Below you will find 9 crystals that contain zinc. Their elastic constant C12, elastic constant C44 and band gap were calculated with PBEsol, and the unnamed code was the program used.

```
crystal             C12 (GPa)  C44 (GPa)  band gap (eV)
Zn3CdO4 (P-4m2)         82.04       43.7          0.186
Y3Zn2Au (P4/mmm)        59.03       43.4          0.000
Y3Zn2Ag (P4/mmm)        57.02       41.3          0.000
MgZn2O3 (P6_3mc)       115.96       40.0          1.309
ZnCu2PbS4 (I-42m)       61.82       34.1          0.000
ZnIn2Ni (P-3m1)         52.28       22.7          0.000
Zn4TeSe3 (P3m1)         44.79       21.9          0.481
Zn2CdSe3 (P6_3mc)       45.06       18.4          0.766
ZnCd5Te4Se2 (P3m1)      36.48       12.7          0.261
```

One trend stands out: when the elastic constant C12 is higher, the elastic constant C44 is in most cases higher too. Exceptions do occur, such as MgZn2O3 compared with Y3Zn2Au. With 115.96 GPa against 59.03 GPa, MgZn2O3 has the higher elastic constant C12, but its elastic constant C44 (40.0 GPa) is lower than that of Y3Zn2Au (43.4 GPa).

For a further exception, take ZnCu2PbS4 and Y3Zn2Ag. You would expect ZnCu2PbS4, with the higher elastic constant C12 of 61.82 GPa against 57.02 GPa, to follow the trend. Its elastic constant C44, however, is lower: 34.1 GPa for ZnCu2PbS4 compared with 41.3 GPa for Y3Zn2Ag. Looking down the column, MgZn2O3 has the highest elastic constant C12 in the table (115.96 GPa), while ZnCd5Te4Se2 has the lowest (36.48 GPa). Here is another way to group the data. Taking only the 3 crystals that contain selenium, the mean elastic constant C12 is 42.11 GPa. All the others give 71.36 GPa.